### Calculated defect formation energy, outward shift of the neighbours and maximum shift of a host atom of aluminium vacancies

This table brings together the defect formation energy, outward shift of the neighbours and maximum shift of a host atom of 15 aluminium vacancies. The numbers come from calculations with MACE-MPA-0 in MACE.

```
crystal      crystal structure                                                      defect  defect formation energy (eV)  mean outward shift of neighbours (Å)  max. shift of a host atom (Å)
Al5Sb2P3                 I-4m2                  Al vacancy (site 1 of 3), cell of 29 atoms                           2.1                                 -0.23                          0.454
Al5Ni2Cu2Pt               P3m1  Al vacancy (next to 6 Al, 1 Cu and 4 Ni), cell of 29 atoms                           2.2                                 -0.11                          0.400
Al8As5P3                    Cm                  Al vacancy (site 5 of 8), cell of 31 atoms                           3.8                                 -0.17                          0.384
Al3Ga2InN6                  Cm                  Al vacancy (site 1 of 3), cell of 35 atoms                           8.5                                  0.22                          0.339
Al2GaSb2As                  Cm                  Al vacancy (site 1 of 4), cell of 23 atoms                           1.5                                 -0.29                          0.308
ZnAl4CdO8                F-43m                                Al vacancy, cell of 27 atoms                          10.9                                  0.23                          0.285
Al7GaN8                     Cm                  Al vacancy (site 6 of 7), cell of 31 atoms                           8.8                                  0.24                          0.264
Al4GaN5                    R3m                  Al vacancy (site 2 of 4), cell of 39 atoms                           8.8                                  0.22                          0.237
SrAl4                   I4/mmm                  Al vacancy (5-fold site), cell of 24 atoms                           0.7                                 -0.20                          0.215
Al3GaO6                    R-3                  Al vacancy (site 2 of 2), cell of 39 atoms                          11.2                                  0.16                          0.190
AlIn2As3                 I-4m2                                Al vacancy, cell of 29 atoms                           2.4                                 -0.14                          0.154
BaAl9Fe2                P6/mmm                 Al vacancy (10-fold site), cell of 23 atoms                           1.8                                 -0.01                          0.141
AlGaF6                  P4/mmm                                Al vacancy, cell of 31 atoms                          17.5                                  0.09                          0.100
Al7Cu                     R-3m                  Al vacancy (site 3 of 4), cell of 31 atoms                           0.7                                 -0.03                          0.077
TaNbAl6                 P4/mmm        Al vacancy (next to 8 Al and 4 Nb), cell of 31 atoms                           2.2                                 -0.02                          0.039
```

The outward shift of the neighbours spans from -0.29 Å for the Al vacancy in Al2GaSb2As up to 0.24 Å for the Al vacancy in Al7GaN8. There is a general tendency for a higher defect formation energy to come with a larger outward shift of the neighbours, with some exceptions. Compare the Al vacancy in BaAl9Fe2 with the Al vacancy in Al8As5P3: the outward shift of the neighbours is larger for the Al vacancy in BaAl9Fe2 (-0.01 Å against -0.17 Å), while the defect formation energy is lower (1.8 eV against 3.8 eV). We also see an exception in the Al vacancy in Al7GaN8 compared with the Al vacancy in AlGaF6. At 0.24 Å, the Al vacancy in Al7GaN8 has a larger outward shift of the neighbours than the Al vacancy in AlGaF6 (0.09 Å), but a lower defect formation energy (8.8 eV against 17.5 eV). Averaged over the 3 crystals that contain nitrogen, the outward shift of the neighbours is 0.23 Å. For the others it is -0.06 Å.

All defects here are neutral. Their energies are for atoms exchanged with the pure elements.